We calculated the minimum direct gaps of 16 crystals of space group P4/mmm with LAK, using VASP. The results are shown in the table below. Before these calculations, the crystal structures had been relaxed with PBEsol. We should keep in mind that the mean atomic mass is not a calculated result. It is simply read off from the formula.

```
crystal    minimum direct gap (eV)  mean atomic mass (u)
Sr6TeCN2                      0.36                    69
Cu2AgN                        0.49                    62
Sr6CSN2                       0.52                    60
Pb2TeS                        0.53                   144
Sr6SeCN2                      0.55                    64
Sc3InN4                       0.93                    38
SrGe2PbO6                     1.08                    54
Ba2TaInO6                     2.59                    67
Hf2SnPbO6                     2.68                    78
Sr2ZrTiO6                     2.75                    41
BaZr2SnO6                     3.67                    53
BaZr2PbO6                     4.05                    62
La2AlGaO6                     4.28                    47
RbLiMgF4                      6.24                    28
ScAl2F9                       7.49                    22
Al2GaF9                       7.58                    25
```

There is a tendency in the table: where the minimum direct gap is larger, the mean atomic mass is usually lower. It is a tendency, not a strict law, so some crystals may not follow it. We can see an exception when we compare Hf2SnPbO6 with Sr6CSN2. Hf2SnPbO6 has the larger minimum direct gap (2.68 eV against 0.52 eV), and yet its mean atomic mass of 78 u is higher than the 60 u of Sr6CSN2. On average, the minimum direct gap is 7.10 eV for the 3 crystals that contain fluorine and 1.88 eV for all the others. The minimum direct gap spans a range from 0.36 eV for Sr6TeCN2 up to 7.58 eV for Al2GaF9. These are the smallest and largest values in the table. We should add that whether every one of these crystals can be made is not something these calculations reveal. Some of them are only on paper.